# Crystals of space group R3m: formation energy, density and volume per atom

The table lists the formation energy, density and volume per atom of 10 crystals of space group R3m. All values were calculated with SevenNet-0+D3(BJ) in SevenNet 0.13.0.

\begin{tabular}{lrrr}
\hline
crystal & formation energy (eV/atom) & density (g/cm³) & volume per atom (Å³) \\
\hline
AuBiAsI & -0.071 & 7.56 & 33.363 \\
AuBiAsBr & -0.030 & 7.51 & 31.013 \\
AuBiAsCl & -0.017 & 7.38 & 29.040 \\
In2BiSbTe6 & -0.255 & 7.05 & 31.224 \\
BiSbSe3 & -0.365 & 6.89 & 27.374 \\
GaInO3 & -1.827 & 6.56 & 11.776 \\
CaHfO2F2 & -3.653 & 6.53 & 12.234 \\
Mg2Cd3O5 & -1.673 & 5.26 & 14.712 \\
In2SeS & -0.543 & 5.02 & 28.152 \\
Zn2Cd2SeS3 & -0.701 & 4.80 & 22.973 \\
\hline
\end{tabular}

Crystals with a higher formation energy tend to have a larger volume per atom. The trend is not strict. Compare AuBiAsCl with AuBiAsI. The formation energy is −0.017 eV/atom for AuBiAsCl and −0.071 eV/atom for AuBiAsI. The volume per atom, however, is 29.040 Å³ for AuBiAsCl and 33.363 Å³ for AuBiAsI, so that of AuBiAsCl is smaller.